This table gives calculated Fermi velocity, elastic constant C11, density and elastic constant C12 of 17 elemental crystals. The calculations were done with optB86b-vdW in VASP.

| crystal | structure | mean Fermi velocity (×10⁵ m/s) | C11 (GPa) | density (g/cm³) | C12 (GPa) |
|---|---|---|---|---|---|
| Pd | hcp | 2.5 | 252.9 | 11.818 | 179 |
| Ni | fcc | 2.8 | 293.7 | 9.193 | 170 |
| Ti | bcc | 3.1 | 99.6 | 4.750 | 119 |
| Ti | fcc | 3.5 | 138.3 | 4.708 | 101 |
| Ta | bcc | 6.0 | 280.4 | 16.754 | 168 |
| Ru | fcc | 6.8 | 494.4 | 12.325 | 244 |
| Os | hcp | 7.8 | 760.1 | 22.296 | 240 |
| Mo | bcc | 7.8 | 476.7 | 10.239 | 170 |
| W | bcc | 8.2 | 543.8 | 19.297 | 211 |
| Na | bcc | 10.7 | 8.5 | 1.046 | 7 |
| Cu | fcc | 11.1 | 187.1 | 9.048 | 132 |
| Au | fcc | 13.3 | 174.8 | 18.700 | 151 |
| Ag | bcc | 13.8 | 98.2 | 10.392 | 108 |
| Au | bcc | 13.9 | 152.7 | 18.689 | 161 |
| In | fcc | 14.0 | 39.8 | 7.181 | 40 |
| Ag | fcc | 14.1 | 129.9 | 10.480 | 96 |
| In | bcc | 14.1 | 37.5 | 7.113 | 39 |

Ru has the highest elastic constant C12 in the table (244 GPa), and Na has the lowest elastic constant C12 (7 GPa). Crystals with higher elastic constants C12 mostly have higher elastic constants C11 as well. The trend does not always hold. Ti (bcc) has a higher elastic constant C12 than Ti (fcc) (119 GPa against 101 GPa), yet its elastic constant C11 is lower: 99.6 GPa compared with 138.3 GPa.